## Crystals that contain silicon: longitudinal speed of sound, density, Poisson's ratio and bulk modulus

Each row of the table is one of 13 crystals that contain silicon. The columns give the longitudinal speed of sound, density, Poisson's ratio and bulk modulus. These are results of MACE-MPA-0 calculations in MACE.

\begin{tabular}{lrrrrr}
\hline
crystal & structure & longitudinal speed of sound (km/s) & density (g/cm³) & Poisson's ratio & bulk modulus (GPa) \\
\hline
SiC3O8 & C2 & 8.1 & 2.91 & 0.1146 & 79.30 \\
ZrHf3Si4 & Cmc2\_1 & 5.8 & 8.94 & 0.2290 & 157.42 \\
Ta4SiC3 & Pm-3m & 6.5 & 13.21 & 0.2467 & 309.79 \\
TiSi2SnO8 & Immm & 9.0 & 4.98 & 0.2505 & 225.91 \\
Zr2WMoSi8 & C222 & 7.1 & 6.34 & 0.2518 & 176.74 \\
SiAs2O7 & P2\_1/c & 6.9 & 4.28 & 0.2550 & 114.43 \\
ZrTaSiC & P4/mmm & 6.0 & 8.58 & 0.2566 & 171.17 \\
Si3SnC2 & Cmc2\_1 & 6.7 & 4.30 & 0.3223 & 124.61 \\
Si6SnC & P-42m & 5.7 & 3.31 & 0.3420 & 73.94 \\
Ni8Si7Ge & R3 & 6.3 & 6.71 & 0.3494 & 181.79 \\
MnFePdSi & F-43m & 5.2 & 8.04 & 0.3579 & 155.58 \\
HfSi4Ge2C3 & I-4m2 & 5.4 & 5.19 & 0.3745 & 109.47 \\
CoNiPtSi6 & P3m1 & 5.9 & 6.24 & 0.3898 & 162.04 \\
\hline
\end{tabular}

Ta4SiC3 has the highest density, with 13.21 g/cm³. SiC3O8 has the lowest, with 2.91 g/cm³. The density and the bulk modulus tend to rise together. There may be exceptions. Compare ZrHf3Si4 with TiSi2SnO8. ZrHf3Si4 has a density of 8.94 g/cm³, TiSi2SnO8 one of 4.98 g/cm³. Still, ZrHf3Si4 has a lower bulk modulus, with 157.42 GPa against 225.91 GPa. The mean density is 4.06 g/cm³ for the 3 crystals that contain oxygen. It is 7.09 g/cm³ for the others.